### Mean nearest-neighbour distance and surface energy of selected films with (001) faces that contain selenium

For 9 films with (001) faces that contain selenium we give the mean nearest-neighbour distance and surface energy. All values were computed with PET-OMAD-S using UPET.

| crystal | crystal structure | film | mean nearest-neighbour distance (Å) | surface energy (J/m²) |
|---|---|---|---|---|
| Pb3Te2Se(001) | Immm | 13.4 Å | 3.0158 | 0.3 |
| MgSe(001) | rock salt | 13.6 Å | 2.6764 | 0.4 |
| Pb3Se2S(001) | Immm | 6.5 Å | 2.9447 | 0.6 |
| HfSe2(001) | P2_1/c | 13.2 Å | 2.5808 | 0.7 |
| Ni3Se4(001) | C2/m | 15.8 Å | 2.3226 | 1.1 |
| TiSe(001) | Pnma | 12.5 Å | 2.4923 | 1.1 |
| OsSbSe(001) | P2_1/c | 8.9 Å | 2.4554 | 1.2 |
| OsSe2(001) | Pa-3 | 5.9 Å | 2.4028 | 1.2 |
| Pd4Se(001) | P-42_1c | 11.3 Å | 2.4450 | 1.3 |

On the whole, the mean nearest-neighbour distance is smaller where the surface energy is higher. OsSbSe(001) and Ni3Se4(001) go against this: OsSbSe(001) has the higher surface energy (1.2 J/m² against 1.1 J/m²), yet its mean nearest-neighbour distance is larger (2.4554 Å against 2.3226 Å).